### The surface energy, electron affinity, mean nearest-neighbour distance and ionisation energy of films that contain molybdenum from calculation

Listed in the table are the surface energy, electron affinity, mean nearest-neighbour distance and ionisation energy of 11 films that contain molybdenum, computed with PBEsol using the GPAW code.

| crystal | crystal structure | film | surface energy (J/m²) | electron affinity (eV) | mean nearest-neighbour distance (Å) | ionisation energy (eV) |
|---|---|---|---|---|---|---|
| ReMoTe2S2(110) | Imm2 | 10.0 Å | 0.593 | 4.56 | 2.4488 | 4.72 |
| RbMo3Te3(0001) | P6_3/m | 4.6 Å | 0.853 | 4.34 | 2.7731 | 4.50 |
| CaMoO4(001) | I4_1/a | 8.5 Å | 0.476 | 4.06 | 1.8654 | 7.42 |
| InMo3Te3(0001) | P6_3/m | 9.1 Å | 0.948 | 4.40 | 2.7437 | 4.52 |
| BaMoS4(001) | I4_1/a | 8.1 Å | 0.173 | 4.46 | 2.3386 | 5.71 |
| Ba2CaMoO6(110) | Fm-3m | 5.9 Å | 0.865 | 2.24 | 2.0888 | 4.78 |
| NaMoF6(001) | Fm-3m | 4.2 Å | 0.080 | 5.13 | 1.9267 | 5.24 |
| CoMoSi(110) | half-Heusler | 7.8 Å | 2.116 | 4.83 | 2.3044 | 4.86 |
| MoSiC2(11-20) | P6_3mc | 6.2 Å | 2.058 | 4.80 | 1.8697 | 4.82 |
| MoSi3C4(11-20) | P3m1 | 4.6 Å | 2.517 | 5.01 | 1.8386 | 5.16 |
| NaMo3Se3(0001) | P6_3/m | 8.9 Å | 1.113 | 4.51 | 2.6191 | 4.53 |

If you sort the table by ionisation energy, you will find that a higher ionisation energy generally means a smaller mean nearest-neighbour distance. BaMoS4(001) and MoSiC2(11-20) are an example that does not fit. Although the ionisation energy of BaMoS4(001) is higher (5.71 eV, versus 4.82 eV for MoSiC2(11-20)), its mean nearest-neighbour distance is larger (2.3386 Å, versus 1.8697 Å). The ionisation energy is highest for CaMoO4(001) (7.42 eV) and lowest for RbMo3Te3(0001) (4.50 eV). If we separate out the 3 crystals that contain tellurium, their ionisation energy averages 4.58 eV, against 5.32 eV for the others.